This section reports the minimum direct gaps of 7 crystals that contain tantalum. The values were calculated with GPAW, using GLLB-SC. Prior to these calculations, the structures had been relaxed using r2SCAN. The column of mean atomic mass is given for reference and follows from the formula alone.

\begin{tabular}{lrrr}
\hline
crystal & structure & mean atomic mass (u) & minimum direct gap (eV) \\
\hline
Ta2O5 & C2/c & 63 & 5.8 \\
ScTaO4 & I-4m2 & 48 & 5.5 \\
KTaO3 & Cmmm & 54 & 5.1 \\
TaNbO5 & C2/m & 51 & 4.0 \\
Ta3NbN4O4 & Cm & 63 & 4.0 \\
TaVO5 & Pnma & 45 & 3.9 \\
NaTaN2 & R-3m & 58 & 3.3 \\
\hline
\end{tabular}

The minimum direct gaps range from 3.3 eV for NaTaN2 to 5.8 eV for Ta2O5. When the mean atomic mass is compared with the minimum direct gap across the table, no systematic trend emerges.